**Calculated change in volume per atom and distance to the site's neighbours for point defects in crystals that contain sulfur**

For 8 point defects in crystals that contain sulfur, the table gives the change in volume per atom and distance to the site's neighbours as calculated with rVV10 in the unnamed code.

```
crystal	crystal structure	defect	change in volume (%)	mean distance to neighbours (Å)
WS2	P6_3/mmc	Gd-doped, cell of 24 atoms	4.393	2.6254
MoS2	P6_3/mmc	Er-doped, cell of 24 atoms	3.594	2.6009
Ga8Se5S3	P3m1	Sn-doped, cell of 48 atoms	1.317	2.6968
GeSnS3	P2_1/c	Se-doped, cell of 40 atoms	0.438	2.4377
Sb2S3	Pnma	As-doped, cell of 40 atoms	0.283	2.7577
SnS2	P6_3mc	Ca-doped, cell of 24 atoms	-0.999	2.7471
Bi2Te2S	R-3m	As-doped, cell of 35 atoms	-1.626	2.8587
HfS2	CdI2 type	12.5% Ge	-1.927	2.8303
```

We find the largest distance to the site's neighbours for As-doped Bi2Te2S, at 2.8587 Å, and the smallest distance to the site's neighbours for Se-doped GeSnS3, at 2.4377 Å. Where the change in volume per atom is larger, the distance to the site's neighbours tends to be smaller. Compare Gd-doped WS2 and Se-doped GeSnS3. The change in volume per atom of Gd-doped WS2 is larger, 4.393 % against 0.438 %, but its distance to the site's neighbours is larger: 2.6254 Å against 2.4377 Å.